We calculated the shear modulus, density of states near the Fermi level and Poisson's ratio of 12 crystals of space group Imm2 with PBEsol, using VASP, and collect the results here.

```
crystal    shear modulus (GPa)  DOS within 0.2 eV of the Fermi level (states/eV per atom)  Poisson's ratio
VMoN2                    244.2                                                       0.47             0.23
NbMoN2                   217.1                                                       0.36             0.25
AlCuPt                    65.8                                                       0.29             0.34
Hf4NbC3N2                199.1                                                       0.26             0.21
AlCuAg                    37.7                                                       0.22             0.37
Ta2SeC                   149.6                                                       0.18             0.23
GaIn2AsN2                 46.6                                                       0.16             0.31
Si3C                      73.1                                                       0.16             0.27
AlIn2As2N                 29.4                                                       0.09             0.34
Si9Pb                     49.2                                                       0.07             0.25
AlGa2AsN2                 70.2                                                       0.07             0.27
Ga3AsN2                   70.2                                                       0.06             0.27
```

In this table, VMoN2 has the highest shear modulus, at 244.2 GPa, and AlIn2As2N the lowest, at 29.4 GPa. Crystals with a higher shear modulus mostly have a lower Poisson's ratio, though the trend is not strict. One exception is Si3C, with a shear modulus of 73.1 GPa and a Poisson's ratio of 0.27, compared with Si9Pb, with a shear modulus of 49.2 GPa and a Poisson's ratio of 0.25. Its shear modulus is higher, but its Poisson's ratio is higher. NbMoN2 and Ta2SeC also go against the tendency. The shear modulus of NbMoN2 is higher (217.1 GPa against 149.6 GPa), but its Poisson's ratio (0.25) is higher than that of Ta2SeC (0.23). The mean shear modulus is 50.8 GPa for the 4 crystals that contain aluminium and 131.1 GPa for all others.

These calculations do not settle whether each crystal can be made. A few of them have so far been described only on paper.